## Table of density of states near the Fermi level, mean nearest-neighbour distance and work function for films that contain antimony

The table contains 9 films that contain antimony. For each crystal it shows the density of states near the Fermi level, mean nearest-neighbour distance and work function, calculated with PBE in VASP 6.6.1.

```json
[
  {"crystal": "PtSb2(10-10)", "crystal structure": "P-3m1", "film": "3.5 Å", "DOS within 0.2 eV of the Fermi level (states/eV per atom)": 1.02, "mean nearest-neighbour distance (Å)": 2.62, "work function (eV)": 4.7},
  {"crystal": "InSb(010)", "crystal structure": "Pmmn", "film": "6.1 Å", "DOS within 0.2 eV of the Fermi level (states/eV per atom)": 0.70, "mean nearest-neighbour distance (Å)": 2.98, "work function (eV)": 4.9},
  {"crystal": "Mg2Sb3(11-20)", "crystal structure": "P-3m1", "film": "4.8 Å", "DOS within 0.2 eV of the Fermi level (states/eV per atom)": 0.64, "mean nearest-neighbour distance (Å)": 2.85, "work function (eV)": 4.5},
  {"crystal": "AuBiSb(111)", "crystal structure": "–", "film": "8 Å, Sb at the surface", "DOS within 0.2 eV of the Fermi level (states/eV per atom)": 0.53, "mean nearest-neighbour distance (Å)": 3.01, "work function (eV)": 4.5},
  {"crystal": "SnSb(11-20)", "crystal structure": "–", "film": "9 Å, Sn at the surface", "DOS within 0.2 eV of the Fermi level (states/eV per atom)": 0.53, "mean nearest-neighbour distance (Å)": 2.94, "work function (eV)": 4.1},
  {"crystal": "PdSbTe(001)", "crystal structure": "P2_13", "film": "13.3 Å", "DOS within 0.2 eV of the Fermi level (states/eV per atom)": 0.45, "mean nearest-neighbour distance (Å)": 2.70, "work function (eV)": 4.6},
  {"crystal": "InAu2BiSb2(11-20)", "crystal structure": "R3m", "film": "7.0 Å", "DOS within 0.2 eV of the Fermi level (states/eV per atom)": 0.44, "mean nearest-neighbour distance (Å)": 2.77, "work function (eV)": 4.3},
  {"crystal": "PdSb2(001)", "crystal structure": "Pa-3", "film": "13.1 Å", "DOS within 0.2 eV of the Fermi level (states/eV per atom)": 0.34, "mean nearest-neighbour distance (Å)": 2.66, "work function (eV)": 4.5},
  {"crystal": "LaCuSbO(100)", "crystal structure": "P4/nmm", "film": "6.1 Å", "DOS within 0.2 eV of the Fermi level (states/eV per atom)": 0.11, "mean nearest-neighbour distance (Å)": 2.42, "work function (eV)": 2.4}
]
```

The table shows a tendency for the density of states near the Fermi level to increase with the work function. Some crystals do not fit this tendency. PdSb2(001) and SnSb(11-20) do not follow this tendency. PdSb2(001) has the larger work function (4.5 eV against 4.1 eV), but its density of states near the Fermi level is lower (0.34 states/eV per atom against 0.53 states/eV per atom). Among these crystals, the work function ranges from 2.4 eV for LaCuSbO(100) to 4.9 eV for InSb(010).